The volume per atom and effective hole mass in this table come from r2SCAN calculations in VASP and cover 16 crystals of space group Cm.

```
crystal	volume per atom (Å³)	hole mass (mₑ)
Sc3AlIn3N7	11.6	0.750
B6AsP5	12.0	0.264
GaIn4BN6	12.7	0.293
MgZnCdO3	13.2	0.738
GeSnC2	13.9	0.368
AlGa2BAs4	20.4	0.171
Al2GaBAs4	20.5	0.238
MgZrS3	21.9	1.310
Al5Sb2P3	23.7	0.319
Zr2Sn2SeS7	24.3	0.726
Cd5SeS4	26.1	0.350
In5As2P3	26.8	0.116
Ge3PbTe4	29.9	0.241
Al3GaIn2Sb5As	30.1	0.122
Cd4Te3Se	33.6	0.240
Ca4IBr7	34.1	1.685
```

Of all entries, Ca4IBr7 has the largest effective hole mass, at 1.685 mₑ, and In5As2P3 has the smallest, at 0.116 mₑ. Volume per atom does not follow effective hole mass in any obvious way in these data. I would not tell Al2GaBAs4 and Ge3PbTe4 apart by effective hole mass (0.238 mₑ and 0.241 mₑ), but their volume per atom values, 20.5 Å³ and 29.9 Å³, differ clearly.